## Values of band gaps in a set of crystals of four elements

We calculated the band gaps of 10 crystals of four elements with r2SCAN+D4, using the unnamed code, and list them in the following table. All calculations used structures relaxed beforehand with r2SCAN. The mean atomic mass is not a calculated result but follows from the chemical formula.

```
crystal              band gap (eV)  mean atomic mass (u)
BaSrCu6O8 (Immm)              0.47                    46
Al6In2As5N3 (Pm)              0.00                    51
AlGaAg2S4 (I-4)               2.04                    55
Ba2LuCu3O6 (P4/mmm)           0.00                    61
Ga6In2As5N3 (Pm)              0.00                    67
Zn5HgSe2S4 (Cm)               1.37                    68
ZnGaCuSe3 (Cm)                0.44                    73
AlGaAu2S4 (I-4)               0.84                    77
ZnGaAgSe3 (Cm)                0.54                    80
GaInBiAs (R3m)                0.00                   117
```

The 3 crystals that contain sulfur have a mean band gap of 1.42 eV, the others one of 0.21 eV. Knowing the band gap of a crystal here says little about its mean atomic mass.